### Table of minimum direct gaps for crystals of space group P3m1

Calculations with PW91 in GPAW 26.7.0 give the minimum direct gaps of the 8 crystals of space group P3m1 listed below. The crystal structures had been relaxed with rev-vdW-DF2 before these calculations. The mean atomic mass in the table follows from the formula alone and needs no calculation.

| crystal | minimum direct gap (eV) | mean atomic mass (u) |
|---|---|---|
| BAs | 0.66 | 43 |
| Sn3Se5S | 0.78 | 87 |
| W3MoTe3Se5 | 0.19 | 119 |
| WMoTe3S | 0.77 | 116 |
| TiMoTe3S | 0.42 | 93 |
| W2Mo2Te7Se | 0.69 | 128 |
| W3MoTe4Se4 | 0.65 | 123 |
| WMoTe2Se2 | 1.11 | 115 |

Knowing the mean atomic mass of a crystal here says little about its minimum direct gap. The minimum direct gap ranges from 0.19 eV for W3MoTe3Se5 to 1.11 eV for WMoTe2Se2.